Point defects in crystals that contain carbon and their density of states near the Fermi level and change in volume per atom

The table lists density of states near the Fermi level and change in volume per atom for 7 point defects in crystals that contain carbon. All values were calculated with r2SCAN in GPAW 26.7.0.

| crystal | crystal structure | defect | DOS within 0.4 eV of the Fermi level (states/eV per atom) | change in volume (%) |
|---|---|---|---|---|
| Ta3AlC2 | P6_3/mmc | 5.56% W | 0.206 | -0.329 |
| W2MoC3 | P-6m2 | 16.7% P | 0.207 | 6.094 |
| TaWCN | Pmm2 | 25% Bi | 0.249 | 5.011 |
| HfTaC2 | R-3m | 25% W | 0.274 | -1.070 |
| TiNbC2 | R-3m | 12.5% B | 0.289 | 1.183 |
| WSiC2 | R3m | 25% Ga | 0.296 | 2.635 |
| Hf2TlC | P6_3/mmc | 25% S | 0.349 | 3.218 |

Sorting the table by change in volume per atom leaves the density of states near the Fermi level without any clear pattern.